Minimum direct gaps of crystals of three elements

We used VASP with B3PW91 to calculate the minimum direct gaps of 6 crystals of three elements. The table shows what came out. The structures we used were relaxed beforehand with a different method, HSE06. The mean atomic mass column is simply worked out from each formula.

| crystal | structure | minimum direct gap (eV) | mean atomic mass (u) |
|---|---|---|---|
| Ca2SiO4 | I4/mmm | 7.24 | 24.6 |
| HfSi5N8 | I-4 | 5.22 | 30.8 |
| BaMoO4 | I4_1/a | 6.01 | 49.5 |
| MgCdS2 | P3m1 | 3.36 | 50.2 |
| InCuO2 | R-3m | 2.91 | 52.6 |
| BaCu2O2 | I4_1/amd | 3.05 | 59.3 |

When we compare the minimum direct gap with the mean atomic mass, we see that a larger minimum direct gap usually comes with a lower mean atomic mass. BaMoO4 and HfSi5N8 depart from this pattern. The minimum direct gap is larger for BaMoO4 (6.01 eV) than for HfSi5N8 (5.22 eV), yet the mean atomic mass of BaMoO4, at 49.5 u, is higher than the 30.8 u found for HfSi5N8.